Computed values of minimum optical phonon frequency, minimum direct gap, elastic constant C11 and effective hole mass for crystals of space group R3m

The following table gives calculated values for the minimum optical phonon frequency, minimum direct gap, elastic constant C11 and effective hole mass of 7 crystals of space group R3m. All values come from PBEsol calculations performed in VASP.

```
crystal     min. optical phonon at Γ (cm⁻¹)  minimum direct gap (eV)  C11 (GPa)  hole mass (mₑ)
B2CS                                  276.4                    2.782        530           0.407
MgZnS2                                 69.4                    2.367        107           0.455
MgZnCd2S4                              33.7                    1.510         94           0.394
NbAg3Te3Se                             38.8                    1.491         39           0.404
VInC2                                 130.6                    1.172        232           0.800
Ga3AlAs4                               49.8                    0.637        134           0.101
Al3B2As3P2                             54.5                    0.435        159           0.285
```

A higher minimum optical phonon frequency is usually accompanied by a higher elastic constant C11 in this table. An exception is MgZnS2 compared with Ga3AlAs4. Its minimum optical phonon frequency is higher: 69.4 cm⁻¹ versus 49.8 cm⁻¹. Its elastic constant C11 is lower: 107 GPa versus 134 GPa. The elastic constant C11 is highest for B2CS, with 530 GPa, and lowest for NbAg3Te3Se, with 39 GPa.